Calculated lattice parameter a, minimum optical phonon frequency and maximum zone-centre phonon frequency without LO shift of crystals of space group P3m1

For 6 crystals of space group P3m1, the lattice parameter a, minimum optical phonon frequency and maximum zone-centre phonon frequency without LO shift were calculated in VASP 6.6.1 at the PBE+D3 level and are listed in the table. Mean atomic masses come directly from the formulas, not from the calculations.

| crystal | a (Å) | min. optical phonon at Γ (cm⁻¹) | max. phonon at Γ, no LO shift (cm⁻¹) | mean atomic mass (u) |
|---|---|---|---|---|
| Cd2TeSe | 4.4699 | 29 | 176.00 | 107.85 |
| CaLiGaAs2 | 4.1771 | 80 | 371.98 | 53.32 |
| Zn2PCl | 3.9577 | 50 | 351.55 | 49.30 |
| Al2PN | 3.4642 | 148 | 643.61 | 24.74 |
| ZnCdO2 | 3.4241 | 65 | 518.54 | 52.45 |
| MgGeN2 | 3.2192 | 153 | 803.98 | 31.24 |

Crystals with a higher maximum zone-centre phonon frequency without LO shift mostly have a higher minimum optical phonon frequency as well. Compare ZnCdO2 and CaLiGaAs2: the maximum zone-centre phonon frequency without LO shift of ZnCdO2 is higher (518.54 cm⁻¹ against 371.98 cm⁻¹), while its minimum optical phonon frequency of 65 cm⁻¹ is lower than the 80 cm⁻¹ of CaLiGaAs2. The maximum zone-centre phonon frequency without LO shift is highest for MgGeN2 and lowest for Cd2TeSe, with values of 803.98 cm⁻¹ and 176.00 cm⁻¹.